Calculated surface energy, electron affinity and minimum direct gap of films that contain antimony

The table below gives the surface energy, electron affinity and minimum direct gap of 11 films that contain antimony. All values were calculated with PBEsol in the unnamed code.

| crystal | crystal structure | film | surface energy (J/m²) | electron affinity (eV) | minimum direct gap (eV) |
|---|---|---|---|---|---|
| K2BiSbTe4(010) | C2/m | 4.5 Å | 0.22 | 2.77 | 1.5 |
| AlGaIn3Sb5(11-20) | R3m | 9.0 Å | 0.46 | 3.95 | 0.9 |
| GaHgSbTe(11-20) | R3m | 11.1 Å | 0.32 | 4.10 | 0.6 |
| Al2GaInSbAs3(010) | Cm | 4.2 Å | 0.54 | 3.73 | 1.7 |
| SrCaSbI(110) | P4/mmm | 13.2 Å | 0.28 | 3.24 | 0.3 |
| MgSb2O6(100) | P4_2/mnm | 7.0 Å | 1.29 | 6.33 | 1.9 |
| Al3In3SbAs3P2(10-10) | P31m | 12.4 Å | 0.59 | 4.03 | 1.2 |
| AgSbSe(010) | Pnma | 4.3 Å | 0.32 | 4.54 | 0.4 |
| ZnSb(001) | Pbca | 4.0 Å | 0.46 | 3.68 | 1.1 |
| Al2SbP(11-20) | P3m1 | 6.1 Å | 0.64 | 4.63 | 0.8 |
| SbPO4(010) | P2_1/m | 14.6 Å | 0.17 | 3.15 | 3.8 |

Knowing the minimum direct gap of a crystal in this table tells little about its electron affinity.